# Point defects in crystals that contain strontium: maximum atomic spin moment and maximum gap near the Fermi level

This page collects maximum atomic spin moment and maximum gap near the Fermi level for 15 point defects in crystals that contain strontium. All values come from PBEsol calculations in CP2K 2026.2. All structures come from a prior relaxation with r2SCAN.

```
crystal    crystal structure                               defect  max. spin moment of an atom (μB)  max. gap near the Fermi level (eV)
Sr2ZnN2               I4/mmm           Bi-doped, cell of 25 atoms                              0.49                                 0.5
BaSrO2                 P-6m2            P-doped, cell of 36 atoms                              0.65                                 1.4
SrHfO3                  Cmcm                              8.33% N                              0.84                                 2.3
SrBi2O6                P-31m           Ti-doped, cell of 27 atoms                              0.16                                 1.4
Sr3GeO5                P-43m           Al-doped, cell of 36 atoms                              0.25                                 2.8
SrTiO3                I4/mcm           Ir-doped, cell of 40 atoms                              0.57                                 0.9
Sr3AsBr3               Pm-3m  Br-on-As antisite, cell of 28 atoms                              0.00                                 1.7
Sr4SnO6                 R-3c           Sb-doped, cell of 44 atoms                              0.39                                 2.3
SrCa3F8                Pm-3m                              12.5% O                              0.93                                 4.8
SrClF                 P4/nmm           Te-doped, cell of 24 atoms                              0.76                                 3.9
SrCaOsH6               F-43m           Re-doped, cell of 36 atoms                              1.03                                 1.9
SrWO4                 I4_1/a            V-doped, cell of 24 atoms                              0.25                                 3.6
BaSrTi2O6               P4mm                              16.7% N                              0.80                                 0.8
Sr2MnO4               I4/mmm           Ga-doped, cell of 28 atoms                              2.66                                 0.7
SrF2                fluorite           In-doped, cell of 24 atoms                              0.87                                 3.6
```

SrCa3F8 with 12.5% O shows the largest maximum gap near the Fermi level in the table, at 4.8 eV, while Bi-doped Sr2ZnN2 has the smallest, at 0.5 eV. We find no clear link between maximum atomic spin moment and maximum gap near the Fermi level in these data. On average, the maximum gap near the Fermi level comes to 4.1 eV for the 3 crystals that contain fluorine and to 1.7 eV for the rest.